The following table gives 9 films with (111) faces that contain chlorine together with their electron affinity, band gap and ionisation energy, as obtained from HSE06@PBE calculations run in GPAW 26.7.0. The structures themselves come from an earlier relaxation with PBEsol, not from the method used for the properties.

| crystal | crystal structure | film | electron affinity (eV) | band gap (eV) | ionisation energy (eV) |
|---|---|---|---|---|---|
| Si4Cl(111) | – | 13 Å, H-capped, Cl at the surface | 4.547 | 1.50 | 6.043 |
| Cs2TeCl6(111) | Fm-3m | 6.0 Å | 2.969 | 3.58 | 6.547 |
| Cs2SnCl6(111) | Fm-3m | 6.0 Å | 3.517 | 4.35 | 7.862 |
| CaICl(111) | – | 8 Å, I at the surface | 2.153 | 5.59 | 7.744 |
| Cs2HfCl6(111) | Fm-3m | 6.0 Å | 1.902 | 5.93 | 7.829 |
| CaBrCl(111) | – | 8 Å, Br at the surface | 2.036 | 6.24 | 8.280 |
| CaClF(111) | – | 8 Å, F at the surface | 1.303 | 6.41 | 7.709 |
| CaCl2(111) | fluorite | 7.6 Å | 1.730 | 6.58 | 8.306 |
| SrCl2(111) | fluorite | 16.0 Å | 1.608 | 6.61 | 8.222 |

At one end of the range is SrCl2(111), whose band gap is largest in the table at 6.61 eV, and at the other end is Si4Cl(111), whose band gap is smallest, at 1.50 eV. A larger band gap and a smaller electron affinity tend to go together in these crystals, even if not every crystal fits the pattern. Cs2SnCl6(111) and Cs2TeCl6(111) are an example that does not fit. Although the band gap of Cs2SnCl6(111) is larger (4.35 eV, versus 3.58 eV for Cs2TeCl6(111)), its electron affinity is larger (3.517 eV, versus 2.969 eV). If we separate out the 4 crystals that contain calcium, their band gap averages 6.21 eV, against 4.39 eV for the others.